Calculated values of elastic constant C11 and lattice parameter a are given for 13 crystals of space group P4mm that contain platinum. The calculations used EAM in LAMMPS.

| crystal | C11 (GPa) | a (Å) |
|---|---|---|
| CoNiCuPt | 247 | 2.6153 |
| CoNi2Pt | 284 | 2.5904 |
| Co2PdPt | 316 | 2.6693 |
| Ni3PdPt4 | 291 | 3.8078 |
| Ni2PdPt | 287 | 2.6595 |
| CoNi4Pd2Pt | 240 | 3.6942 |
| Ag2Au3Pt | 213 | 2.8340 |
| Ni3Pd2Pt3 | 270 | 3.8039 |
| Fe2Pd3Pt3 | 291 | 3.8100 |
| TiPdPt2 | 275 | 2.7927 |
| Fe2Co3Ni2Pt7 | 325 | 2.6616 |
| Fe3Ni3Pt2 | 218 | 3.6214 |
| FeCo2Ni4Pt | 231 | 3.5833 |

The data show no evident relation between the elastic constant C11 and the lattice parameter a. With elastic constant C11 values of 287 GPa and 291 GPa, Ni2PdPt and Fe2Pd3Pt3 are nearly matched, while their lattice parameter a values of 2.6595 Å and 3.8100 Å are not.